For 11 crystals of four elements, the density and mean nearest-neighbour distance have been calculated with PBE, using VASP. The results are collected in the table below. The mean atomic mass listed in the table is not a result of the calculations but follows directly from the chemical formula.

```
crystal            density (g/cm³)  mean nearest-neighbour distance (Å)  mean atomic mass (u)
MnFeW4B4 (P4/m)               14.0                                 2.14                  88.9
CoNiPdPt (P4mm)               13.0                                 2.64                 104.8
Hf6AlSiC4 (P-6m2)             10.8                                 2.37                  97.8
TaNb3C2N2 (R-3m)               9.6                                 2.22                  64.0
FeCo2Ni2Ru (Pc)                9.4                                 2.50                  65.4
Zr2HfTiN4 (Cmmm)               8.4                                 2.25                  58.1
Mn3GaFe3Ge (P4mm)              8.1                                 2.56                  59.3
FeCoW2O8 (P2)                  7.6                                 1.90                  50.9
Ca2LaTaO6 (I4/m)               5.6                                 2.14                  49.6
InAgTeS (P1)                   5.3                                 2.60                  95.6
Rb4PdPtF12 (R-3m)              4.2                                 2.21                  48.4
```

The values of mean nearest-neighbour distance are bounded by those of CoNiPdPt and FeCoW2O8, at 2.64 Å and 1.90 Å respectively. The table shows a tendency for mean atomic mass and mean nearest-neighbour distance to increase together, though not without exceptions. This does not hold for MnFeW4B4 and Zr2HfTiN4. The mean atomic mass is 88.9 u for MnFeW4B4 and 58.1 u for Zr2HfTiN4, while the mean nearest-neighbour distance is 2.14 Å and 2.25 Å, so the mean nearest-neighbour distance of MnFeW4B4 is smaller. Another exception concerns Hf6AlSiC4 and Mn3GaFe3Ge. With a mean atomic mass of 97.8 u, Hf6AlSiC4 exceeds Mn3GaFe3Ge (59.3 u) in this respect, but its mean nearest-neighbour distance (2.37 Å) is smaller than that of Mn3GaFe3Ge (2.56 Å).

It is generally the case that PBE gives slightly larger volumes than measured, and hence slightly low densities. Whether every one of these crystals can be prepared is not shown by calculations of this kind, and some exist only on paper.